## Maximum shift of a host atom, outward shift of the neighbours and defect formation energy across point defects in crystals that contain zinc

Here we have 9 point defects in crystals that contain zinc, and for each one the table lists the maximum shift of a host atom, outward shift of the neighbours and defect formation energy, which we calculated with PBEsol in VASP 6.6.1.

| crystal | crystal structure | defect | max. shift of a host atom (Å) | mean outward shift of neighbours (Å) | defect formation energy (eV) |
|---|---|---|---|---|---|
| Zn6Te3Se2S | Pm | Zn vacancy (site 3 of 6), cell of 23 atoms | 0.31 | −0.2 | 2.230 |
| Mg4Zn3O7 | Cm | O vacancy (site 1 of 7), cell of 27 atoms | 0.44 | −0.1 | 4.510 |
| ZnS | P6_3mc | Zn vacancy (site 3 of 3), cell of 35 atoms | 0.10 | −0.1 | 4.070 |
| Mg3Zn4SeS6 | Cm | Zn vacancy (site 1 of 4), cell of 27 atoms | 0.12 | 0.0 | 4.369 |
| ZnNi2Cu | Heusler | Ni-on-Cu antisite, cell of 32 atoms | 0.01 | 0.0 | 0.174 |
| Zn2CdHgS4 | P3m1 | Zn vacancy (site 1 of 2), +2.4% biaxial strain in the (0001) plane, cell of 31 atoms | 0.25 | 0.0 | 3.690 |
| MgZnSiO4 | Imma | Mg vacancy, cell of 27 atoms | 0.16 | 0.1 | 8.165 |
| Zn3Te2Se | P3m1 | Te-on-Se antisite (site 2 of 2), cell of 36 atoms | 0.16 | 0.1 | 0.420 |
| ZnCd3Te3Se | R3m | Te-on-Zn antisite, cell of 32 atoms | 0.39 | 0.2 | 2.202 |

For maximum shift of a host atom, the two ends are the O vacancy in Mg4Zn3O7 at 0.44 Å and the Ni-on-Cu antisite in ZnNi2Cu at 0.01 Å. For maximum shift of a host atom and defect formation energy, there's no clear pattern across the table.